Table of maximum atomic spin moment and maximum gap near the Fermi level for point defects in crystals that contain oxygen

The table lists 14 point defects in crystals that contain oxygen. For each, it gives the maximum atomic spin moment and maximum gap near the Fermi level. The values were calculated with PBE+U in SIESTA 5.4.2. The crystal structures had been relaxed with PBE before these calculations.

| crystal | crystal structure | defect | max. spin moment of an atom (μB) | max. gap near the Fermi level (eV) |
|---|---|---|---|---|
| KLiNb2O6 | R3 | Ti-doped, cell of 30 atoms | 0.2 | 3.88 |
| TiZnO3 | Pna2_1 | Al-doped, cell of 40 atoms | 0.2 | 3.24 |
| NaLiNb2O6 | R3 | 25% Ti | 0.2 | 2.93 |
| V2Zn3O8 | Cmce | Al-doped, cell of 26 atoms | 0.3 | 2.55 |
| LiNbMnO4 | P4_322 | Li-on-Mn antisite, cell of 28 atoms | 4.6 | 1.92 |
| MgGa2O4 | spinel | Cu-doped, cell of 28 atoms | 0.6 | 1.88 |
| PbTiO3 | P4mm | 25% Sb | 0.3 | 1.85 |
| BiVO4 | I4_1/amd | V vacancy, cell of 35 atoms | 0.3 | 1.71 |
| NbVO5 | Cm | Hf-doped, cell of 28 atoms | 0.2 | 1.71 |
| ZnBeO2 | I-42d | Cu-doped, cell of 32 atoms | 0.6 | 1.40 |
| BaZrO3 | cubic perovskite | V-doped, cell of 40 atoms | 1.1 | 1.36 |
| BaTiO3 | Amm2 | N-doped, cell of 30 atoms | 0.6 | 1.17 |
| ZrTi2Pb3O9 | P4mm | Fe-doped, cell of 30 atoms | 3.5 | 1.15 |
| Ni3SO6 | R3 | N-doped, cell of 40 atoms | 1.7 | 0.82 |

The maximum gap near the Fermi level was largest for Ti-doped KLiNb2O6 (3.88 eV) and smallest for N-doped Ni3SO6 (0.82 eV). Maximum gap near the Fermi level and maximum atomic spin moment tended to move in opposite directions. A larger maximum gap near the Fermi level usually came with a smaller maximum atomic spin moment. Compare the Li-on-Mn antisite in LiNbMnO4 with Cu-doped ZnBeO2. The maximum gap near the Fermi level of the Li-on-Mn antisite in LiNbMnO4 was 1.92 eV, that of Cu-doped ZnBeO2 was 1.40 eV. The maximum atomic spin moment came to 4.6 μB and 0.6 μB. So the maximum atomic spin moment of the Li-on-Mn antisite in LiNbMnO4 was larger, against the tendency. The maximum gap near the Fermi level was almost equal for N-doped BaTiO3 (1.17 eV) and Fe-doped ZrTi2Pb3O9 (1.15 eV). The maximum atomic spin moment was not: 0.6 μB and 3.5 μB.